Net spin moment per atom, degree of spin polarisation near the Fermi level and density of states near the Fermi level of crystals of three elements

This table covers 6 crystals of three elements. For each crystal it gives the net spin moment per atom, degree of spin polarisation near the Fermi level and density of states near the Fermi level. The values come from calculations with HSE06 in VASP. The crystal structures were relaxed beforehand with PBEsol.

\begin{tabular}{lrrrr}
\hline
crystal & structure & net moment per atom (μB) & degree of spin polarisation (\%) & DOS within 0.2 eV of the Fermi level (states/eV per atom) \\
\hline
SmB5C & P4mm & 0.85 & 6.16 & 0.10 \\
CaMn2Bi2 & P-3m1 & 1.97 & 55.30 & 0.18 \\
MnRu3Ge4 & R3 & 0.59 & 2.08 & 0.18 \\
FeNiSb & P-62m & 1.00 & 47.88 & 0.20 \\
FeNiPd2 & P2/m & 1.21 & 33.26 & 0.30 \\
CaMn2Sb2 & P-3m1 & 1.87 & 24.19 & 0.31 \\
\hline
\end{tabular}

Crystals with a larger net spin moment per atom mostly have a higher degree of spin polarisation near the Fermi level as well. Compare CaMn2Sb2 with FeNiSb. CaMn2Sb2 has a net spin moment per atom of 1.87 μB, FeNiSb one of 1.00 μB. Still, CaMn2Sb2 has a lower degree of spin polarisation near the Fermi level, with 24.19 % against 47.88 %.